Point defects in crystals that contain copper: gap between filled and empty levels, maximum shift of a host atom, outward shift of the neighbours and defect formation energy

This screening covers 10 point defects in crystals that contain copper. For each crystal, the gap between filled and empty levels, maximum shift of a host atom, outward shift of the neighbours and defect formation energy were computed at the PBEsol level using VASP.

| crystal | crystal structure | defect | gap between filled and empty levels (eV) | max. shift of a host atom (Å) | mean outward shift of neighbours (Å) | defect formation energy (eV) |
|---|---|---|---|---|---|---|
| ScAlCu2O4 | C2/m | Sc-on-Al antisite, cell of 32 atoms | 2.103 | 0.2 | 0.15 | -1.3 |
| Al2CuO4 | Imma | Cu-on-Al antisite (6-fold site), cell of 28 atoms | 0.000 | 0.1 | 0.10 | 6.8 |
| GaInCu2O4 | P-3m1 | Ga vacancy, cell of 31 atoms | 0.000 | 0.2 | 0.20 | 6.5 |
| ScInCu2O4 | P-3m1 | In-on-Cu antisite, cell of 32 atoms | 0.484 | 0.2 | 0.15 | 0.4 |
| NbCu3S4 | P-43m | Nb vacancy, cell of 31 atoms | 0.000 | 0.2 | -0.14 | 5.9 |
| CrCuS2 | R3m | S vacancy (4-fold site), cell of 27 atoms | 0.175 | 0.1 | -0.04 | 3.8 |
| CdCu2SiSe4 | I-4 | Cu vacancy (site 2 of 2), cell of 31 atoms | 0.000 | 0.2 | -0.14 | 0.3 |
| CuCrO2 | C2/m | O vacancy, cell of 31 atoms | 0.803 | 0.3 | -0.12 | 4.6 |
| LiIn2CuSe4 | I-4 | Cu-on-Li antisite, cell of 32 atoms | 0.177 | 0.1 | -0.09 | 1.7 |
| AlGaCu2Se4 | I-4 | Ga-on-Al antisite, cell of 32 atoms | 0.418 | 0.0 | 0.02 | 0.6 |

Of the crystals listed, 5 contain oxygen. These have a mean outward shift of the neighbours of 0.10 Å, compared with -0.08 Å for the remainder. The data give no sign of a systematic connection between outward shift of the neighbours and gap between filled and empty levels.